The table lists the maximum shift of a host atom, outward shift of the neighbours and defect formation energy of 12 aluminium vacancies, calculated with PET-OMat-S in UPET 0.3.1.

| crystal | crystal structure | defect | max. shift of a host atom (Å) | mean outward shift of neighbours (Å) | defect formation energy (eV) |
|---|---|---|---|---|---|
| Al5CuS8 | F-43m | Al vacancy (6-fold site), cell of 27 atoms | 0.141 | 0.0 | 4.93 |
| AlInS3 | P6_3/mmc | Al vacancy, cell of 29 atoms | 0.055 | 0.0 | 4.59 |
| AlCu3 | P4/mmm | Al vacancy, cell of 31 atoms | 0.035 | 0.0 | 1.69 |
| Al2AsP | P3m1 | Al vacancy (next to 1 As and 3 P), cell of 35 atoms | 0.259 | -0.1 | 4.88 |
| Ti2TaAl11Ni2 | P4mm | Al vacancy (site 7 of 7), cell of 31 atoms | 0.167 | -0.1 | 0.37 |
| AlGaIn2As4 | R3m | Al vacancy, cell of 31 atoms | 0.439 | -0.1 | 3.27 |
| AlSb | wurtzite | Al vacancy, +2.25% biaxial strain in the (0001) plane, cell of 35 atoms | 0.243 | -0.2 | 2.25 |
| Al6SbAs5 | P3m1 | Al vacancy (site 4 of 6), cell of 35 atoms | 0.492 | -0.2 | 3.18 |
| AlIn2SbP2 | Imm2 | Al vacancy, cell of 29 atoms | 0.542 | -0.3 | 2.44 |
| AlGa2SbAs2 | Imm2 | Al vacancy, cell of 29 atoms | 0.498 | -0.3 | 2.27 |
| Al2CdTe4 | I-4 | Al vacancy (site 2 of 2), cell of 34 atoms | 0.747 | -0.3 | 3.24 |
| AlGaSbAs | R3m | Al vacancy, cell of 27 atoms | 0.408 | -0.4 | 2.19 |

Crystals with a larger maximum shift of a host atom mostly have a smaller outward shift of the neighbours. Compare the Al vacancy in AlGaIn2As4 and the Al vacancy in AlSb. The maximum shift of a host atom of the Al vacancy in AlGaIn2As4 is larger, 0.439 Å against 0.243 Å, yet its outward shift of the neighbours of -0.1 Å is larger than the -0.2 Å of the Al vacancy in AlSb. At 0.747 Å, the maximum shift of a host atom of the Al vacancy in Al2CdTe4 is the largest in the set. The Al vacancy in AlCu3 has the smallest, 0.035 Å.